Computed values of volume per atom and formation energy for crystals that contain zirconium

The table below lists the volume per atom and formation energy of 12 crystals that contain zirconium, as calculated with PBEsol in GPAW 26.7.0.

```
crystal      structure  volume per atom (Å³)  formation energy (eV/atom)
Zr10AlGaSn6      P-31m                  20.8                       −0.72
ZrSnO4          P2_1/c                  12.4                       −2.59
ZrIn              Pnma                  22.4                       −0.26
ScZr4AlN2        P-6m2                  16.9                       −1.10
ZrSi5Ge5C           Cm                  19.8                        0.07
Zr2Ga           I4/mcm                  19.7                       −0.50
ZrSiO4          I4_1/a                   9.8                       −3.15
ZrTiS2O2          Cmmm                  15.3                       −2.15
ZrCu2Pd         P4/mmm                  14.8                       −0.14
Zr3SiO8           Cmmm                  11.4                       −3.19
ZrAsP           Pmc2_1                  17.4                       −1.00
ZrTaSi            Pnma                  17.6                       −0.78
```

As a rule, though not without exceptions, the volume per atom is larger for those crystals whose formation energy is higher. The trend does not hold for ZrCu2Pd and ZrTaSi: although ZrCu2Pd has the higher formation energy of the two (−0.14 eV/atom against −0.78 eV/atom), its volume per atom of 14.8 Å³ is smaller than the 17.6 Å³ of ZrTaSi.